### A look at density of states near the Fermi level, outward shift of the neighbours, maximum atomic spin moment and maximum shift of a host atom in point defects in crystals that contain iron

Calculations with PBE, run in VASP, supplied the density of states near the Fermi level, outward shift of the neighbours, maximum atomic spin moment and maximum shift of a host atom of the 15 point defects in crystals that contain iron collected in the table below.

| crystal | crystal structure | defect | DOS within 0.4 eV of the Fermi level (states/eV per atom) | mean outward shift of neighbours (Å) | max. spin moment of an atom (μB) | max. shift of a host atom (Å) |
|---|---|---|---|---|---|---|
| FePd | P4/mmm | Pd-on-Fe antisite, +1.2% biaxial strain in the (001) plane, cell of 32 atoms | 0.847 | 0.031 | 3.1 | 0.0 |
| FeCoPd | I4mm | Pd vacancy, cell of 26 atoms | 0.956 | -0.026 | 2.9 | 0.0 |
| FeTe2 | Pnnm | Fe vacancy, cell of 23 atoms | 0.491 | 0.036 | 0.1 | 0.1 |
| Lu2Al3Fe | R-3m | Lu vacancy, cell of 23 atoms | 0.775 | -0.002 | 2.1 | 0.2 |
| FeNi6Pt | P4/mmm | Ni vacancy (next to 4 Fe and 8 Ni), cell of 31 atoms | 1.226 | -0.028 | 2.9 | 0.0 |
| CaFe2As2 | I4/mmm | Fe vacancy, cell of 24 atoms | 0.731 | -0.152 | 0.1 | 0.2 |
| MnFePd6 | Fm-3m | Pd vacancy, cell of 31 atoms | 0.852 | -0.045 | 4.0 | 0.1 |
| MgFeO2 | R-3m | Fe-on-Mg antisite, cell of 28 atoms | 0.364 | 0.060 | 3.7 | 0.2 |
| GeFe2O4 | spinel | Fe-on-Ge antisite, cell of 28 atoms | 0.534 | 0.128 | 3.8 | 0.1 |
| CdFeO2 | R-3m | Cd vacancy, cell of 27 atoms | 0.469 | 0.126 | 3.8 | 0.1 |
| La2MnFeSi2 | P-4m2 | Mn vacancy, cell of 23 atoms | 0.920 | -0.237 | 2.5 | 0.3 |
| AlFe6AsN2 | I-42m | Al-on-Fe antisite (13-fold site), cell of 40 atoms | 0.817 | 0.045 | 1.7 | 0.2 |
| MnAlFe2 | Heusler | Mn-on-Al antisite, cell of 32 atoms | 0.972 | -0.046 | 2.5 | 0.0 |
| LuVFeO4 | R3m | Fe vacancy, cell of 27 atoms | 0.632 | 0.228 | 3.6 | 0.3 |
| FeCo4 | I4/mmm | Co vacancy (next to 8 Co and 4 Fe), cell of 24 atoms | 1.126 | -0.025 | 2.6 | 0.0 |

At one end of the range stands the Fe vacancy in LuVFeO4, whose outward shift of the neighbours of 0.228 Å is the largest here. At the other end is the Mn vacancy in La2MnFeSi2, with -0.237 Å. Broadly speaking, a higher density of states near the Fermi level goes hand in hand with a smaller outward shift of the neighbours in this table.

The comparison between the Co vacancy in FeCo4 and the Fe vacancy in CaFe2As2 breaks the pattern. The density of states near the Fermi level is 1.126 states/eV per atom for the Co vacancy in FeCo4 and 0.731 states/eV per atom for the Fe vacancy in CaFe2As2, but the outward shift of the neighbours of the Co vacancy in FeCo4, -0.025 Å, is larger than the -0.152 Å found for the Fe vacancy in CaFe2As2. Averaged over the 4 crystals that contain oxygen, the outward shift of the neighbours comes to 0.136 Å. The remaining crystals average -0.041 Å.